The values in the table below are the change in volume per atom and density of states near the Fermi level of 10 point defects in crystals that contain nickel, calculated with LDA using CP2K.

| crystal | crystal structure | defect | change in volume (%) | DOS within 0.4 eV of the Fermi level (states/eV per atom) |
|---|---|---|---|---|
| AlNi3 | Cu3Au type | 25% Ge | 0.2 | 0.910 |
| Ni3Ge | Cu3Au type | 25% Ga | 0.2 | 0.824 |
| Ti3NiSi4 | Pm | 12.5% Ge | 0.5 | 0.501 |
| Co2NiS4 | spinel | Sb-doped, cell of 28 atoms | 6.0 | 0.479 |
| NiCuSb2 | P-3m1 | 25% Al | 4.1 | 0.404 |
| AlNi | CsCl type | Sb-doped, cell of 32 atoms | 2.4 | 0.396 |
| Al2CoNi4Si3 | Amm2 | 12.5% Ag | 4.9 | 0.381 |
| Al5Ni2 | I4/mmm | 20% Zn | -1.3 | 0.363 |
| Co2NiSi6 | P-3m1 | 4.17% In | 2.3 | 0.263 |
| Co3NiSi8 | Pm-3m | 6.25% As | 1.1 | 0.243 |

Sorting the table by density of states near the Fermi level does not bring the change in volume per atom into any recognisable order. The change in volume per atom ranges from -1.3 % for Al5Ni2 with 20% Zn up to 6.0 % for Sb-doped Co2NiS4. The 4 crystals that contain cobalt have a mean change in volume per atom of 3.6 %, while the others average 1.0 %.